### Calculated minimum direct gaps of crystals that contain gallium

For 10 crystals that contain gallium I calculated the minimum direct gaps with WC, using GPAW, and the following table sets out the results. These values rest on structures that had already been relaxed, using PBE rather than the present method. One column differs from the others: the mean atomic mass is given by the formula, not by the calculations.

```
crystal    structure  minimum direct gap (eV)  mean atomic mass (u)
Ga8SbP7           Cm                    0.375                 56.02
Ga2InN3           R3                    0.679                 49.38
Ga2CdTe4         I-4                    0.962                108.89
Cs3GaP2         C2/c                    1.189                 88.40
GaN         wurtzite                    1.693                 41.87
LuGaO3          C2/m                    2.876                 58.54
GaAsO4        P3_121                    3.049                 34.77
LuAl2GaO6         R3                    3.692                 39.47
ScAl2GaO6         R3                    4.117                 26.46
GaPO4         P3_121                    4.492                 27.45
```

Where the minimum direct gap is larger, the mean atomic mass is mostly lower. Compare Ga2CdTe4 and Ga8SbP7. The minimum direct gap is 0.962 eV for Ga2CdTe4 and 0.375 eV for Ga8SbP7, the mean atomic mass 108.89 u and 56.02 u. Here the crystal with the larger minimum direct gap has the higher mean atomic mass, contrary to the trend. Of the crystals in the table, GaPO4 has the largest minimum direct gap (4.492 eV) and Ga8SbP7 the smallest (0.375 eV).